Point defects in crystals that contain oxygen: gap between filled and empty levels and maximum atomic spin moment

We calculate the gap between filled and empty levels and maximum atomic spin moment of 8 point defects in crystals that contain oxygen with LDA+U in SIESTA, and the following table reports the results. All structures enter these calculations after a prior relaxation with PBEsol.

```
crystal     crystal structure                                                                   defect  gap between filled and empty levels (eV)  max. spin moment of an atom (μB)
V2Mn2O7                  C2/m                                             Mn vacancy, cell of 32 atoms                                      0.00                               4.3
CuRhO2                   R-3m                                               Mn-doped, cell of 28 atoms                                      0.00                               4.0
K3Ta3B2O12              P-62m                                               Ni-doped, cell of 40 atoms                                      0.00                               1.7
TiO2                       C2                                                N-doped, cell of 24 atoms                                      0.15                               0.8
MgZnO2                   P3m1                                               Cu-doped, cell of 32 atoms                                      0.00                               0.5
AlGaCu2O4                C2/m  Al vacancy, +2.4% biaxial strain in the (10-10) plane, cell of 31 atoms                                      0.00                               0.3
AlInCu2O4                R-3m                                             In vacancy, cell of 31 atoms                                      0.00                               0.2
Li2TaNbO6                  R3                                               Ti-doped, cell of 40 atoms                                      0.00                               0.2
```

We find no clear connection between the gap between filled and empty levels and the maximum atomic spin moment of these crystals.